## Table of maximum zone-centre phonon frequency without LO shift and elastic constant C33 for crystals of space group P4mm

For 11 crystals of space group P4mm, maximum zone-centre phonon frequency without LO shift and elastic constant C33 were computed with PET-OMat-S, using UPET, and are collected below.

| crystal | max. phonon at Γ, no LO shift (cm⁻¹) | C33 (GPa) |
|---|---|---|
| NbWSi3Ge | 390.1 | 376.84 |
| Pd3PtSi4 | 376.8 | 307.64 |
| Al2CuIr | 360.7 | 289.61 |
| Fe3CoNiPd | 248.8 | 215.59 |
| Ti2Nb2Cu5Ag | 271.1 | 211.19 |
| Al3NiCuRh | 354.0 | 194.10 |
| GaCoCu2 | 239.3 | 182.98 |
| TiZn2Ni2Au | 228.4 | 155.28 |
| ScZrMnCo | 245.9 | 152.19 |
| KSrAl7Ge | 345.9 | 100.06 |
| Zn2PbAsP | 215.6 | 73.88 |

Set side by side, elastic constant C33 and maximum zone-centre phonon frequency without LO shift mostly move in the same direction, a higher elastic constant C33 going with a higher maximum zone-centre phonon frequency without LO shift. An exception is GaCoCu2 against KSrAl7Ge. Its elastic constant C33 is higher (182.98 GPa against 100.06 GPa), yet its maximum zone-centre phonon frequency without LO shift is lower (239.3 cm⁻¹ against 345.9 cm⁻¹).

A further pair goes against the trend as well. Compared with Al3NiCuRh, Fe3CoNiPd has the higher elastic constant C33, 215.59 GPa against 194.10 GPa, but its maximum zone-centre phonon frequency without LO shift, at 248.8 cm⁻¹, is lower than the 354.0 cm⁻¹ of Al3NiCuRh. NbWSi3Ge has the highest maximum zone-centre phonon frequency without LO shift of the set, 390.1 cm⁻¹, while the lowest maximum zone-centre phonon frequency without LO shift is that of Zn2PbAsP, 215.6 cm⁻¹.